Effective electron mass and volume per atom of crystals of space group P4/mmm

Each row gives effective electron mass and volume per atom for one of 9 crystals of space group P4/mmm. The values come from PBEsol calculations in Quantum ESPRESSO.

```
crystal     electron mass (mₑ)  volume per atom (Å³)
Al2GaInN4                  0.3                 9.854
LiLaTi2O6                  0.6                11.459
KLaSn2O6                   0.2                13.378
Ba2SrHf3O9                 0.5                14.221
YHF2                       1.8                19.794
CsN3                       0.5                21.994
CsKF2                      0.5                23.053
Ca2SeS                     0.4                23.774
KAgBr2                     0.2                27.905
```

For KAgBr2 the volume per atom is 27.905 Å³, the largest value here. For Al2GaInN4 it is 9.854 Å³, the smallest value. Knowing the effective electron mass of a crystal here says little about its volume per atom. Mean volume per atom: 13.019 Å³ for the 3 crystals that contain oxygen, 21.062 Å³ for the rest.